### Calculated band gap, mean nearest-neighbour distance and density of crystals that contain fluorine

Using VASP with revTPSS, we computed band gap, mean nearest-neighbour distance and density for 14 crystals that contain fluorine. The values follow. Only the mean atomic mass is not a calculated quantity, as it is set by the formula.

```
crystal,band gap (eV),mean nearest-neighbour distance (Å),density (g/cm³),mean atomic mass (u)
NaHF2 (R-3m),7.3,1.4441,2.1,15
AgHF2 (R-3m),1.7,1.4829,4.3,37
AlF3 (R-3c),8.2,1.8119,3.2,21
AlGaF6 (R-3),6.4,1.8275,3.9,26
GaF3 (R-3c),5.2,1.9071,4.5,32
LiPtF6 (R-3),0.0,1.9326,5.2,40
MgF2 (fluorite),6.5,2.1386,3.4,21
Li2ClF (P4/mmm),6.8,2.3077,2.2,17
CdF2 (fluorite),3.2,2.3479,6.3,50
CaF2 (fluorite),7.5,2.3701,3.2,26
Cs2YAgF6 (Fm-3m),3.4,2.4256,4.8,58
BaF2 (fluorite),7.1,2.6984,4.8,58
RbF (rock salt),6.0,2.8451,3.8,52
CsF (rock salt),5.7,3.0229,4.6,76
```

A larger band gap mostly goes with a lower density. One case against the tendency is BaF2 versus RbF: band gap 7.1 eV against 6.0 eV, but density 4.8 g/cm³ against 3.8 g/cm³, so the density of BaF2 is higher. With 8.2 eV, AlF3 tops the table in band gap. At the bottom is LiPtF6, with 0.0 eV.